For 15 crystals of space group R-3m, I calculated the Fermi velocities with r2SCAN as implemented in VASP 6.6.1. The results are collected in the following table. Unlike the other columns, the mean atomic mass was not calculated but obtained from the formula.

| crystal | mean atomic mass (u) | mean Fermi velocity (×10⁵ m/s) |
|---|---|---|
| TiVGe2 | 61 | 2.58 |
| TiVSi2 | 39 | 2.95 |
| TiNb2C | 61 | 3.37 |
| TiVC2 | 31 | 4.22 |
| PtSnO2 | 86 | 4.26 |
| Sc2AsTe | 73 | 4.67 |
| YNb | 91 | 4.76 |
| SrHfSb2 | 127 | 5.73 |
| YHg | 145 | 6.10 |
| MgGeAs2 | 62 | 6.19 |
| NaPb | 115 | 7.97 |
| WMo3 | 118 | 7.98 |
| NaHg | 112 | 9.49 |
| CuAg | 86 | 12.90 |
| AgAu | 152 | 14.16 |

- There is a general tendency for the Fermi velocity to be higher when the mean atomic mass is higher.
- For SrHfSb2 and CuAg, the trend is reversed: SrHfSb2 has the higher mean atomic mass of the two (127 u and 86 u), but the Fermi velocity of SrHfSb2 (5.73 ×10⁵ m/s) is lower than that of CuAg (12.90 ×10⁵ m/s).
- The comparison of YHg with NaHg gives another exception. The mean atomic mass of YHg, 145 u, is higher than the 112 u of NaHg, whereas the Fermi velocity of YHg, 6.10 ×10⁵ m/s, is lower than the 9.49 ×10⁵ m/s of NaHg.